# Change in volume per atom, distance to the site's neighbours and maximum gap near the Fermi level of calcium-doped crystals that contain oxygen

The table lists the change in volume per atom, distance to the site's neighbours and maximum gap near the Fermi level of 8 calcium-doped crystals that contain oxygen. All values were calculated with r2SCAN in VASP.

```
crystal    crystal structure                      defect  change in volume (%)  mean distance to neighbours (Å)  max. gap near the Fermi level (eV)
SrO                rock salt  Ca-doped, cell of 32 atoms                  -1.2                           2.5067                                 3.8
YAlO3                    R32  Ca-doped, cell of 40 atoms                  -0.2                           2.3635                                 4.8
InGaZnO4                 R3m  Ca-doped, cell of 28 atoms                   1.1                           2.3294                                 2.1
Sr2ZrTiO6               I4/m  Ca-doped, cell of 30 atoms                  -0.9                           2.8191                                 3.2
MgCdC2O6                 R-3  Ca-doped, cell of 40 atoms                   4.0                           2.2845                                 4.2
KLaTi2O6              P4/mmm  Ca-doped, cell of 40 atoms                  -0.2                           2.7645                                 2.5
MgO                rock salt  Ca-doped, cell of 54 atoms                   2.0                           2.2207                                 5.6
ZnO                 wurtzite  Ca-doped, cell of 36 atoms                   2.2                           2.1991                                 1.4
```

The change in volume per atom largely runs against the distance to the site's neighbours. Crystals with a larger distance to the site's neighbours mostly show a smaller change in volume per atom. Ca-doped Sr2ZrTiO6 and Ca-doped SrO go against this trend. The distance to the site's neighbours of Ca-doped Sr2ZrTiO6 is larger (2.8191 Å against 2.5067 Å). Yet its change in volume per atom is larger: -0.9 % against -1.2 %. For distance to the site's neighbours, Ca-doped Sr2ZrTiO6 stands at the top with 2.8191 Å. Ca-doped ZnO stands at the bottom with 2.1991 Å.